This table collects the calculated effective electron mass, maximum zone-centre phonon frequency without LO shift and band gap of 9 crystals of space group Pmm2. VASP 6.6.1 serves for all calculations, which use PBE. The band gaps here follow PBE, which usually gives smaller values than measurement.

```json
[
  {"crystal": "NaLaZr2O6", "electron mass (mₑ)": 1.0, "max. phonon at Γ, no LO shift (cm⁻¹)": 736, "band gap (eV)": 3.5},
  {"crystal": "BaSrHfTiO6", "electron mass (mₑ)": 0.7, "max. phonon at Γ, no LO shift (cm⁻¹)": 762, "band gap (eV)": 2.5},
  {"crystal": "KLiTa2O6", "electron mass (mₑ)": 0.5, "max. phonon at Γ, no LO shift (cm⁻¹)": 833, "band gap (eV)": 2.2},
  {"crystal": "MgZnSeS", "electron mass (mₑ)": 0.2, "max. phonon at Γ, no LO shift (cm⁻¹)": 331, "band gap (eV)": 2.0},
  {"crystal": "MgCdPCl", "electron mass (mₑ)": 0.2, "max. phonon at Γ, no LO shift (cm⁻¹)": 385, "band gap (eV)": 1.5},
  {"crystal": "Al3InAs2P2", "electron mass (mₑ)": 0.3, "max. phonon at Γ, no LO shift (cm⁻¹)": 419, "band gap (eV)": 1.2},
  {"crystal": "B4P3N", "electron mass (mₑ)": 0.4, "max. phonon at Γ, no LO shift (cm⁻¹)": 889, "band gap (eV)": 0.7},
  {"crystal": "ZnPbSeS", "electron mass (mₑ)": 0.3, "max. phonon at Γ, no LO shift (cm⁻¹)": 233, "band gap (eV)": 0.6},
  {"crystal": "SrHgPCl", "electron mass (mₑ)": 0.3, "max. phonon at Γ, no LO shift (cm⁻¹)": 338, "band gap (eV)": 0.4}
]
```

- The highest maximum zone-centre phonon frequency without LO shift belongs to B4P3N (889 cm⁻¹) and the lowest maximum zone-centre phonon frequency without LO shift to ZnPbSeS (233 cm⁻¹).
- A larger effective electron mass mostly goes with a higher maximum zone-centre phonon frequency without LO shift in this set.
- NaLaZr2O6 and B4P3N illustrate a departure: the effective electron mass is 1.0 mₑ for NaLaZr2O6 and 0.4 mₑ for B4P3N, but the maximum zone-centre phonon frequency without LO shift of NaLaZr2O6 (736 cm⁻¹) is lower than that of B4P3N (889 cm⁻¹).
- ZnPbSeS and MgCdPCl form another exception. ZnPbSeS has the larger effective electron mass (0.3 mₑ versus 0.2 mₑ), yet its maximum zone-centre phonon frequency without LO shift is lower (233 cm⁻¹ versus 385 cm⁻¹).
- For the 3 entries that contain oxygen, the average maximum zone-centre phonon frequency without LO shift comes to 777 cm⁻¹, while the remaining entries average 432 cm⁻¹.